## The bulk modulus and elastic constant C13 of crystals that contain cadmium

Below you will find 10 crystals that contain cadmium, each with its bulk modulus and elastic constant C13. These numbers were calculated, not measured: the method is MACE-MPA-0, and the program is MACE.

| crystal | structure | bulk modulus (GPa) | C13 (GPa) |
|---|---|---|---|
| Li2CdSiTe4 | I-4 | 24 | 21.1 |
| CdPbTeSe | R3m | 38 | 25.6 |
| TlCd3 | R-3m | 27 | 27.1 |
| Cd3Hg3SeS5 | P3m1 | 48 | 32.8 |
| Zn4CdSeS4 | R3m | 61 | 36.0 |
| MgZnCdSe3 | P3m1 | 64 | 41.7 |
| Cd4SiSnO8 | I-4 | 69 | 58.2 |
| CdAu2Pt2Ge | P-6m2 | 135 | 105.5 |
| CdCu2SiO4 | P-3m1 | 114 | 108.9 |
| Be3CdO4 | I-42m | 164 | 131.4 |

Of all the crystals in the table, Be3CdO4 has the highest elastic constant C13, 131.4 GPa, and Li2CdSiTe4 has the lowest, 21.1 GPa. Crystals with a higher elastic constant C13 mostly have a higher bulk modulus as well. Here is one case that does not fit: the elastic constant C13 is 27.1 GPa for TlCd3 and 25.6 GPa for CdPbTeSe, while the bulk modulus is 27 GPa for TlCd3 and 38 GPa for CdPbTeSe, so TlCd3 has the lower bulk modulus of the two. Averaged over the 3 crystals that contain oxygen, the elastic constant C13 is 99.5 GPa. Over all the others, it is 41.4 GPa.